Band gaps, calculated for crystals with the wurtzite structure

For 15 crystals with the wurtzite structure, band gaps were calculated with PBEsol in FLEUR, and the table gives the results. The structures used here had been relaxed with r2SCAN. The mean atomic mass column follows directly from each formula. With PBEsol, calculated band gaps usually come out smaller than measured.

```
crystal  mean atomic mass (u)  band gap (eV)
SiC                     20.05           2.13
AlN                     20.49           4.16
LiCl                    21.20           5.83
GeC                     42.32           2.27
SiGe                    50.36           0.36
AlAs                    50.95           1.61
NbN                     53.46           0.00
ZnSe                    72.18           1.22
InP                     72.90           0.56
InS                     73.44           0.00
AlSb                    74.37           0.95
GaSb                    95.74           0.00
ZnTe                    96.49           1.16
WN                      98.92           0.00
InSb                   118.29           0.00
```

Broadly, mean atomic mass falls as band gap rises. ZnTe and NbN go against this tendency. The band gap of ZnTe is 1.16 eV and that of NbN is 0.00 eV, but the mean atomic mass of ZnTe, 96.49 u, is higher than that of NbN, 53.46 u. ZnSe and SiGe are also an exception: ZnSe has the larger band gap (1.22 eV against 0.36 eV), yet its mean atomic mass is higher (72.18 u against 50.36 u).